The table lists the band gap, lattice parameter a and density of 14 crystals of space group Pmm2 that contain phosphorus, which we calculate with r2SCAN in GPAW. The formula alone fixes the mean atomic mass, so the calculations do not affect it.

```
crystal      band gap (eV)   a (Å)  mean atomic mass (u)  density (g/cm³)
In4Sb3P                0.0  4.5079                106.94              5.5
InTlAsP                0.0  4.2846                106.27              6.3
AlGaSbP                0.6  4.1101                 62.36              4.2
AlTlAsP                0.5  4.1071                 84.31              5.6
GaTlAsP                0.0  4.1007                 95.00              6.3
GaInAsP                0.7  4.0707                 72.61              5.0
Al4As3P                1.7  3.9827                 45.46              3.4
Al3InP3N               1.3  3.7685                 37.84              3.4
Al3BAs2P2              1.0  3.7483                 37.94              3.3
TaNb3As2P2             0.0  3.3783                 83.93              8.3
TaWMo2As2P2            0.0  3.3007                 96.06             10.2
Ta2WMoP4               0.0  3.2766                 95.70             10.5
Ta2ReMoP4              0.0  3.2731                 95.99             10.7
TaNbMo2P4              0.0  3.2449                 73.71              8.1
```

At 10.7 g/cm³, the density of Ta2ReMoP4 exceeds that of every other crystal here, and at 3.3 g/cm³, the density of Al3BAs2P2 falls below all the rest. A larger band gap tends to go with a lower density in this set.

An exception is Al4As3P, whose band gap of 1.7 eV is larger than that of Al3BAs2P2 (1.0 eV), while its density, 3.4 g/cm³, is higher than that of Al3BAs2P2, 3.3 g/cm³. The mean density reaches 9.6 g/cm³ among the 5 crystals that contain tantalum and 4.8 g/cm³ among the rest.